Minimum direct gap, mean nearest-neighbour distance and density of crystals of three elements

The table below lists the minimum direct gap, mean nearest-neighbour distance and density of 17 crystals of three elements, calculated with r2SCAN+D3(BJ) in the unnamed code.

```
crystal    structure  minimum direct gap (eV)  mean nearest-neighbour distance (Å)  density (g/cm³)
ZnH6C2        P2_1/c                    4.866                                1.185              1.9
H6SeC8          P2_1                    2.607                                1.210              1.9
TeH6C8          P2_1                    2.197                                1.224              2.2
AgC2N3          Cmcm                    3.461                                1.333              3.6
C4S3F4           P-1                    2.441                                1.486              2.1
TaBO4       I4_1/amd                    4.110                                1.561              8.0
Si2GeO6         C222                    5.501                                1.620              2.9
SiGeO4         P-6m2                    5.059                                1.629              2.4
AlGa2P3         P3m1                    2.227                                2.352              3.6
Ga2TeSe       P6_3mc                    0.921                                2.495              5.2
MoSnS4         P-6m2                    1.210                                2.497              4.7
GaInSe2           Cm                    1.732                                2.513              5.6
Ca2Al2Se5      P-3m1                    1.385                                2.523              3.8
ZrSnS4          P2/m                    0.971                                2.554              4.1
PtSnSe4         P3m1                    1.280                                2.607              7.2
InGeTe3          R-3                    1.022                                2.629              5.9
BiSb5Te9          Cm                    0.364                                3.029              6.6
```

Of the crystals in the table, Si2GeO6 has the largest minimum direct gap, at 5.501 eV, and BiSb5Te9 has the smallest, at 0.364 eV. Sorting the table by minimum direct gap shows the mean nearest-neighbour distance changing in the opposite direction in most cases, if not in all. Compare Si2GeO6 with H6SeC8. The former has the larger minimum direct gap, 5.501 eV against 2.607 eV, but its mean nearest-neighbour distance is larger, 1.620 Å against 1.210 Å. Although TeH6C8 and AlGa2P3 are almost equal in minimum direct gap (2.197 eV and 2.227 eV), they differ markedly in mean nearest-neighbour distance (1.224 Å and 2.352 Å). Separating out the 3 crystals that contain oxygen gives a mean minimum direct gap of 4.890 eV for that group and 1.906 eV for the remainder.